## Results for crystals of space group P2/m: volume per atom, maximum atomic spin moment and density

Each row below is one of 7 crystals of space group P2/m, with its volume per atom, maximum atomic spin moment and density as calculated by SIESTA using PBEsol.

```
crystal      volume per atom (Å³)  max. spin moment of an atom (μB)  density (g/cm³)
NbV3O8                       10.3                             1.391            5.025
HfV3O8                       10.4                             1.186            6.130
TaNb2VO8                     11.3                             1.744            6.675
Zr6HfVN8                     11.5                             1.277            8.056
FeCo2Pd                      11.9                             2.715            9.809
In6Co2CuAu3                  20.0                             0.782           10.133
TaVTe4                       25.1                             1.440            8.184
```

- Crystals with a larger volume per atom tend to have a higher density as well, though not in every case.
- One exception is TaVTe4. Its volume per atom is larger than that of FeCo2Pd (25.1 Å³ against 11.9 Å³), yet its density is lower (8.184 g/cm³ against 9.809 g/cm³).
- Mean atomic mass in u, divided by volume per atom in Å³, times 1.6605, gives the density in g/cm³.
- Grouping the rows helps here: the crystals that contain oxygen, 3 in all, have a mean density of 5.943 g/cm³, and the others have a mean of 9.045 g/cm³.
- At the upper end of the density range is In6Co2CuAu3, with 10.133 g/cm³. At the lower end is NbV3O8, with 5.025 g/cm³.